For 10 crystals of four elements, the mean nearest-neighbour distance and formation energy were calculated with SevenNet-l3i5 in SevenNet and are given below.

| crystal | mean nearest-neighbour distance (Å) | formation energy (eV/atom) |
|---|---|---|
| Mg4TiSiO8 (P3m1) | 1.835 | −2.772 |
| LaTi2BiO6 (P4/mmm) | 2.129 | −2.609 |
| LuNbGe2O8 (I-4m2) | 1.831 | −2.301 |
| Hf4Ti2C3N3 (Pm) | 2.214 | −1.405 |
| PdPt2IrSi4 (Pm) | 2.429 | −0.655 |
| Sc2GeTe2Se2 (R-3m) | 2.685 | −0.616 |
| Ni2PdIrSi4 (Pm) | 2.347 | −0.563 |
| Al3AgAs2Se2 (P-4m2) | 2.490 | −0.538 |
| ZnHgPb6Te8 (P2/m) | 2.997 | −0.331 |
| NiCu2PdSn4 (P-3m1) | 2.607 | −0.208 |

A larger mean nearest-neighbour distance mostly goes with a higher formation energy. The trend does not hold for Sc2GeTe2Se2 compared with Al3AgAs2Se2. With a mean nearest-neighbour distance of 2.685 Å against 2.490 Å, Sc2GeTe2Se2 still has the lower formation energy, −0.616 eV/atom against −0.538 eV/atom. NiCu2PdSn4 has the highest formation energy in the table (−0.208 eV/atom), and Mg4TiSiO8 has the lowest formation energy (−2.772 eV/atom).